Crystals of space group P3m1: elastic constant C13, longitudinal speed of sound, shear modulus and Debye temperature

For 13 crystals of space group P3m1, elastic constant C13, longitudinal speed of sound, shear modulus and Debye temperature were calculated with r2SCAN, using the unnamed code.

```
crystal    C13 (GPa)  longitudinal speed of sound (km/s)  shear modulus (GPa)  elastic Debye temperature (K)
Y3Sc2InN6       90.0                               7.676               119.90                          633.3
MgSiN2          69.1                               9.606                90.95                          812.8
MgGeN2          67.1                               7.568                78.94                          617.2
MgSnN2          71.6                               6.437                62.98                          485.1
TiNb2SiC4      166.8                               7.423                60.66                          498.6
GaAlP2          39.5                               7.042                53.20                          491.2
Al3AsP2         42.7                               7.308                49.33                          498.4
Al4SbAs2P       33.6                               5.952                41.24                          390.4
TaNbSi         140.6                               4.807                40.53                          267.3
Zn4SeS3         42.6                               5.173                33.57                          334.6
SiSn7           21.6                               3.910                27.06                          231.0
MgZn5Te5S       28.4                               3.923                21.56                          226.4
CdHg2Se3        36.4                               3.119                13.76                          151.8
```

Crystals with a higher longitudinal speed of sound mostly have a higher Debye temperature as well. The trend fails for MgZn5Te5S against SiSn7. Longitudinal speed of sound: 3.923 km/s and 3.910 km/s. Debye temperature: 226.4 K and 231.0 K. So MgZn5Te5S has the higher longitudinal speed of sound, yet its Debye temperature is lower. Replacing one element by the next in its group lowers the longitudinal speed of sound at each step: MgSiN2 9.606 km/s, MgGeN2 7.568 km/s, MgSnN2 6.437 km/s.